# Crystals of space group I-4 that contain sulfur: calculated effective hole mass, mean nearest-neighbour distance, effective electron mass and band gap

For 18 crystals of space group I-4 that contain sulfur, the effective hole mass, mean nearest-neighbour distance, effective electron mass and band gap given below were computed with the unnamed code at the r2SCAN level. Calculations of this kind do not establish whether all of these crystals can be synthesised, and some of them exist only as hypothetical structures.

```
crystal,hole mass (mₑ),mean nearest-neighbour distance (Å),electron mass (mₑ),band gap (eV)
TiZnCuAgS4,1.924,2.325,1.4,0.83
Al4SeC2S,0.464,2.080,0.3,1.87
AlGaS5,0.907,2.305,0.7,2.27
ZnCuAgSiS4,0.592,2.240,0.2,1.54
LiAl2AgS4,1.594,2.320,0.3,3.28
HfSnS4,1.238,2.399,0.6,1.90
CdAgAuSiS4,0.859,2.291,0.2,0.99
Li2CuPS4,1.382,2.188,1.3,2.39
Al2CuAuS4,0.981,2.299,0.2,1.69
TiSnS4,0.954,2.296,0.7,1.28
GaAgSnS4,1.801,2.343,0.3,1.87
BaCaW2S8,1.563,2.346,1.0,1.47
LaLuNb2S8,0.961,2.392,1.3,1.23
MgZnGaAgS4,0.737,2.344,0.2,2.41
GaAg2BS4,0.847,2.139,0.2,2.11
CaMgAlAgS4,1.882,2.384,0.3,2.70
LiIn2AgS4,0.562,2.469,0.2,1.75
Cu2GePbS4,0.831,2.352,0.5,0.83
```

A comparison of the mean nearest-neighbour distance with the effective hole mass yields no discernible pattern across this set. The largest mean nearest-neighbour distance in the table, 2.469 Å, belongs to LiIn2AgS4, and the smallest, 2.080 Å, to Al4SeC2S. HfSnS4 and CaMgAlAgS4 are almost identical in mean nearest-neighbour distance, with 2.399 Å and 2.384 Å, but differ markedly in effective hole mass: 1.238 mₑ against 1.882 mₑ.